## Densities calculated for crystals of space group P-6m2

For this part of the report, 11 crystals of space group P-6m2 were calculated with SevenNet-l3i5 in SevenNet 0.13.0, and their densities are given in the table. The column with the mean atomic mass was added from the formulas and was not an output of the calculations.

\begin{tabular}{lrr}
\hline
crystal & mean atomic mass (u) & density (g/cm³) \\
\hline
Co3Ir & 92.3 & 12.566 \\
Al2CO & 20.5 & 3.185 \\
TaPbSe2 & 136.5 & 9.134 \\
Sc2AlAs3 & 56.9 & 4.636 \\
Zr6BiSb & 109.8 & 7.986 \\
ZrAlWC & 78.5 & 8.648 \\
Mn2BiSb & 110.2 & 8.422 \\
Na6SiO & 22.8 & 1.676 \\
Hg3AsP & 141.5 & 8.814 \\
Li2Zn2AgAu & 74.9 & 7.691 \\
CuBC & 28.8 & 5.721 \\
\hline
\end{tabular}

I found that a higher density usually went together with a higher mean atomic mass. An exception to this was Co3Ir: its density (12.566 g/cm³) was higher than that of Mn2BiSb (8.422 g/cm³), but its mean atomic mass (92.3 u) was lower than that of Mn2BiSb (110.2 u). The lower density of Mn2BiSb came from the space its atoms occupied. Its volume per atom was 21.7 Å³, compared with 12.2 Å³ for Co3Ir, and this outweighed the higher atomic mass.